# Lattice parameter c, volume per atom and Poisson's ratio in crystals of space group I-42m

This table covers 10 crystals of space group I-42m. It shows lattice parameter c, volume per atom and Poisson's ratio. Each value is a PET-MAD-S 1.6+D3(BJ) result from UPET 0.3.1.

| crystal | c (Å) | volume per atom (Å³) | Poisson's ratio |
|---|---|---|---|
| Al2GaBN4 | 8.286 | 9.242 | 0.2277 |
| AlGaIn2Sb4 | 12.695 | 31.485 | 0.2885 |
| AlCd2AgTe4 | 12.512 | 32.255 | 0.3594 |
| Zn2GaCuS4 | 10.566 | 18.796 | 0.3183 |
| GaCd2AgS4 | 10.892 | 23.022 | 0.3778 |
| CdCu2SiSe4 | 10.794 | 22.008 | 0.3419 |
| Li2AgPSe4 | 10.603 | 22.532 | 0.3435 |
| Li2GaInS4 | 11.330 | 20.740 | 0.3017 |
| CdAg2SnTe4 | 13.025 | 33.382 | 0.3939 |
| AlCd2AgSe4 | 11.466 | 26.167 | 0.3648 |

Poisson's ratio and volume per atom tend to move together. Where the Poisson's ratio is higher, the volume per atom is mostly larger. CdCu2SiSe4 goes against this. Its Poisson's ratio is higher than that of AlGaIn2Sb4, 0.3419 against 0.2885. Yet its volume per atom is smaller: 22.008 Å³ against 31.485 Å³. Of all the crystals here, CdAg2SnTe4 has the highest Poisson's ratio. Its value is 0.3939. The lowest Poisson's ratio is that of Al2GaBN4, 0.2277.